## Calculated values of band gaps for crystals of space group P6_422

This table holds calculated values, not measured ones: the band gaps of 8 crystals of space group P6_422, obtained with PBE in VASP. Before these calculations, I relaxed the crystal structures with PBEsol. Unlike the other columns, the mean atomic mass follows from the formula alone.

| crystal | band gap (eV) | mean atomic mass (u) |
|---|---|---|
| CO2 | 6.25 | 14.67 |
| SiO2 | 5.52 | 20.03 |
| GeO2 | 3.03 | 34.88 |
| NbSi2 | 0.00 | 49.69 |
| SnO2 | 2.04 | 50.24 |
| TaSi2 | 0.00 | 79.04 |
| VSn2 | 0.00 | 96.12 |
| ZnTe | 0.53 | 96.49 |

For CO2 6.25 eV, SiO2 5.52 eV, GeO2 3.03 eV, SnO2 2.04 eV, where one element is replaced by the next heavier member of its group, the band gap goes down every time. Crystals with a larger band gap mostly have a lower mean atomic mass. ZnTe and NbSi2 go against this: with 0.53 eV against 0.00 eV, ZnTe has the larger band gap, while its mean atomic mass (96.49 u) is higher than that of NbSi2 (49.69 u). The mean band gap is 4.21 eV for the 4 crystals that contain oxygen and 0.13 eV for all other crystals here.